### Crystals of space group P1, transverse speed of sound and formation energy

For 13 crystals of space group P1, transverse speed of sound and formation energy were calculated with PET-OMat-S+D3(BJ) in UPET 0.3.1, and the table gives the results. These calculations do not show whether all of these crystals can be made, and some exist only on paper.

```
crystal         transverse speed of sound (km/s)  formation energy (eV/atom)
Cd2GeSnP4                                    2.5                     -0.0288
Cd2GeSnAsP3                                  2.5                     -0.0620
TaNbSb2                                      2.5                     -0.0825
In7Sb3As3P                                   2.0                     -0.0986
Ga12BiSb2As3P6                               2.7                     -0.2211
AlGa2In3As6                                  2.4                     -0.2366
Ga5SbAsP3                                    3.0                     -0.2956
GaIn3S6                                      2.1                     -0.6614
Mg3Zn3Hg2Se4S4                               2.0                     -0.8222
Zr3Si6Ge3N16                                 4.1                     -0.9660
Mg3ZnTeSe3                                   2.0                     -0.9738
Hf3Si6Ge3N16                                 3.7                     -1.0026
Rb2Au2ICl5                                   1.1                     -1.1997
```

Formation energy and transverse speed of sound show no clear relation in this table.